**Computed Young's modulus and density of states near the Fermi level across crystals that contain niobium**

Calculations with PBEsol in VASP provided the Young's modulus and density of states near the Fermi level of 8 crystals that contain niobium, which are summarized in the table below.

| crystal | structure | Young's modulus (GPa) | DOS within 0.2 eV of the Fermi level (states/eV per atom) |
|---|---|---|---|
| TaNb6 | I4/mmm | 95 | 1.49 |
| NbMo | P2_1/m | 223 | 0.62 |
| Nb2VCN2 | I4/mmm | 398 | 0.58 |
| NbRh3 | Cu3Au type | 416 | 0.55 |
| TiNbSi2 | Immm | 183 | 0.49 |
| Nb2Si2CN | P4mm | 341 | 0.33 |
| Hf4NbC3N2 | Imm2 | 482 | 0.26 |
| Ta2NbN3 | Amm2 | 604 | 0.06 |

The highest density of states near the Fermi level in the table belongs to TaNb6, at 1.49 states/eV per atom, and the lowest to Ta2NbN3, at 0.06 states/eV per atom. There is a general tendency for the Young's modulus to be lower in crystals whose density of states near the Fermi level is higher. An exception is found in Nb2VCN2 and TiNbSi2. The density of states near the Fermi level is 0.58 states/eV per atom for Nb2VCN2 and 0.49 states/eV per atom for TiNbSi2, so Nb2VCN2 has the higher density of states near the Fermi level, while its Young's modulus, 398 GPa, is higher than that of TiNbSi2, 183 GPa. Crystals that contain nitrogen, of which there are 4, show a mean density of states near the Fermi level of 0.31 states/eV per atom, while the other crystals average 0.79 states/eV per atom.